Listed below are the band gaps of 10 crystals that contain aluminium. The values were calculated with VASP at the mBJ level. The crystal structures had been relaxed beforehand with PBEsol. Unlike the other quantities, the mean atomic mass is fixed by the chemical formula and requires no calculation.

| crystal | structure | mean atomic mass (u) | band gap (eV) |
|---|---|---|---|
| MgAl2C2 | P-3m1 | 20.5 | 2.44 |
| ScAlO3 | R3c | 24.0 | 5.94 |
| Zn2Al3InO8 | R-3m | 32.5 | 4.74 |
| Y3AlO6 | R3 | 39.0 | 6.20 |
| GaAlP2 | Cm | 39.7 | 2.35 |
| La3YAl4O12 | Im-3m | 40.3 | 4.22 |
| AlAgPt3O8 | R3m | 65.2 | 1.54 |
| Al5GaSb6 | Pm | 77.9 | 1.44 |
| AlIn2As3 | Cmc2_1 | 80.2 | 1.33 |
| AlGaIn3Sb5 | Cm | 105.0 | 0.71 |

Among the crystals listed, Y3AlO6 exhibits the largest band gap, at 6.20 eV, while AlGaIn3Sb5 exhibits the smallest, at 0.71 eV. As a general tendency, crystals whose mean atomic mass is higher have a smaller band gap. This tendency is not followed by Y3AlO6 and MgAl2C2. Although the mean atomic mass of Y3AlO6 is higher (39.0 u against 20.5 u), its band gap of 6.20 eV is larger than the 2.44 eV of MgAl2C2. The mean band gap is 4.53 eV for the 5 members that contain oxygen and 1.65 eV for the remainder of the set.

The synthesisability of these crystals is not addressed by calculations of this type, and a number of them are purely hypothetical.